For 6 crystals that contain carbon we calculated the minimum direct gap and formation energy with WC, using SIESTA 5.4.2. The results are collected in the table below.

```json
[
  {"crystal": "GeC2O6", "structure": "C222", "minimum direct gap (eV)": 3.9, "formation energy (eV/atom)": -0.8985},
  {"crystal": "SiC", "structure": "zinc blende", "minimum direct gap (eV)": 4.5, "formation energy (eV/atom)": -0.2668},
  {"crystal": "SiC", "structure": "P3m1", "minimum direct gap (eV)": 2.8, "formation energy (eV/atom)": -0.2586},
  {"crystal": "TiSiC2", "structure": "P3m1", "minimum direct gap (eV)": 1.1, "formation energy (eV/atom)": -0.1411},
  {"crystal": "ZrSiC2", "structure": "P6_3mc", "minimum direct gap (eV)": 0.9, "formation energy (eV/atom)": -0.0147},
  {"crystal": "Li2As2C", "structure": "I4/mmm", "minimum direct gap (eV)": 0.7, "formation energy (eV/atom)": 0.2793}
]
```

The minimum direct gap broadly decreases as the formation energy increases across the table. This tendency is not without exceptions. SiC (zinc blende) has a higher formation energy than GeC2O6 (−0.2668 eV/atom against −0.8985 eV/atom), yet its minimum direct gap is larger (4.5 eV against 3.9 eV). The highest formation energy in the table is that of Li2As2C (0.2793 eV/atom), and the lowest is that of GeC2O6 (−0.8985 eV/atom).